### Crystals of space group Pnma: mean nearest-neighbour distance, formation energy and density

For 9 crystals of space group Pnma, the table gives the mean nearest-neighbour distance, formation energy and density. These are calculated values, obtained with r2SCAN+D3(BJ) in VASP 6.6.1.

```json
[
  {"crystal": "MgGeO3", "mean nearest-neighbour distance (Å)": 1.915, "formation energy (eV/atom)": -2.36, "density (g/cm³)": 5.299},
  {"crystal": "CO2", "mean nearest-neighbour distance (Å)": 1.167, "formation energy (eV/atom)": -1.35, "density (g/cm³)": 1.790},
  {"crystal": "BiSCl", "mean nearest-neighbour distance (Å)": 2.712, "formation energy (eV/atom)": -0.84, "density (g/cm³)": 5.944},
  {"crystal": "BiSeCl", "mean nearest-neighbour distance (Å)": 2.817, "formation energy (eV/atom)": -0.79, "density (g/cm³)": 6.405},
  {"crystal": "In2SeS", "mean nearest-neighbour distance (Å)": 2.556, "formation energy (eV/atom)": -0.70, "density (g/cm³)": 5.015},
  {"crystal": "HgSe", "mean nearest-neighbour distance (Å)": 2.503, "formation energy (eV/atom)": -0.20, "density (g/cm³)": 8.474},
  {"crystal": "As2Se3", "mean nearest-neighbour distance (Å)": 2.424, "formation energy (eV/atom)": -0.10, "density (g/cm³)": 5.202},
  {"crystal": "Sb2Te3", "mean nearest-neighbour distance (Å)": 2.873, "formation energy (eV/atom)": -0.10, "density (g/cm³)": 6.206},
  {"crystal": "CS2", "mean nearest-neighbour distance (Å)": 1.548, "formation energy (eV/atom)": 0.18, "density (g/cm³)": 1.637}
]
```

The mean nearest-neighbour distance ranges from 1.167 Å for CO2 up to 2.873 Å for Sb2Te3. In most of the table, the density grows with the mean nearest-neighbour distance, so that a larger mean nearest-neighbour distance tends to come with a higher density. One exception: BiSCl has a larger mean nearest-neighbour distance than HgSe (2.712 Å against 2.503 Å), while its density is lower (5.944 g/cm³ against 8.474 g/cm³).